## Crystals that contain oxygen: minimum direct gap and effective hole mass

The table lists minimum direct gap and effective hole mass for 11 crystals that contain oxygen, calculated with r2SCAN in Quantum ESPRESSO 7.5. The underlying structures come from a prior relaxation with PBE. Mean atomic masses follow from the chemical formulas and are not results of the calculations.

| crystal | minimum direct gap (eV) | hole mass (mₑ) | mean atomic mass (u) |
|---|---|---|---|
| MgO (rock salt) | 5.287 | 0.88 | 20.15 |
| YScB2O6 (R-3) | 5.184 | 1.72 | 25.15 |
| ZrTi3O8 (P1) | 3.112 | 1.61 | 30.23 |
| Na3BrO (Pm-3m) | 2.395 | 1.67 | 32.97 |
| KBrO3 (R3m) | 4.236 | 1.81 | 33.40 |
| Na3IO (Pm-3m) | 2.554 | 1.53 | 42.37 |
| Ba2SrTi3O9 (P4mm) | 2.881 | 1.25 | 43.32 |
| KTaO3 (R-3) | 4.656 | 2.32 | 53.61 |
| Cu3AgSO (R3m) | 1.222 | 2.96 | 57.76 |
| CsAg3O2 (P-3m1) | 1.676 | 0.80 | 81.42 |
| CsAu3O2 (P-3m1) | 2.271 | 0.67 | 125.97 |

The largest minimum direct gap is found for MgO and the smallest minimum direct gap for Cu3AgSO, at 5.287 eV and 1.222 eV. In most cases, the mean atomic mass decreases as the minimum direct gap increases.

KTaO3 departs from this. Its minimum direct gap is larger than that of Na3BrO (4.656 eV against 2.395 eV), yet its mean atomic mass is higher (53.61 u against 32.97 u). Likewise, CsAu3O2 combines a larger minimum direct gap than Cu3AgSO (2.271 eV versus 1.222 eV) with a higher mean atomic mass (125.97 u versus 57.76 u).